Progress table: minimum direct gap, effective hole mass and formation energy of crystals of three elements

The table below lists the minimum direct gap, effective hole mass and formation energy I have calculated so far for 9 crystals of three elements, using PBEsol in GPAW 26.7.0. Unlike the other columns, the mean atomic mass needs no calculation beyond the formula.

```
crystal          mean atomic mass (u)  minimum direct gap (eV)  hole mass (mₑ)  formation energy (eV/atom)
RuAsP (Pmn2_1)                     69                      0.8            0.92                       −0.55
Tl4Au6S5 (P31m)                   144                      0.9            0.89                       −0.14
Si7SnC8 (F-43m)                    26                      1.3            0.65                       −0.06
MgTiO3 (R-3c)                      24                      2.4            0.64                       −2.91
PbGeO3 (C2/m)                      66                      1.4            0.58                       −1.41
Cu2BrCl (P3m1)                     61                      0.5            0.54                       −0.37
SrMgSe2 (R-3m)                     67                      2.2            0.35                       −1.62
Al2AsP (R3m)                       40                      2.1            0.28                       −0.50
Cd6Te5Se (Cm)                     116                      0.6            0.15                       −0.40
```

Among these results, Cu2BrCl has the smallest minimum direct gap (0.5 eV) and MgTiO3 the largest minimum direct gap (2.4 eV). Broadly, a crystal with a larger minimum direct gap has a lower formation energy in these results. The trend does not hold for Si7SnC8 and Cd6Te5Se. Although the minimum direct gap of Si7SnC8 is larger (1.3 eV compared with 0.6 eV), its formation energy of −0.06 eV/atom is higher than the −0.40 eV/atom of Cd6Te5Se.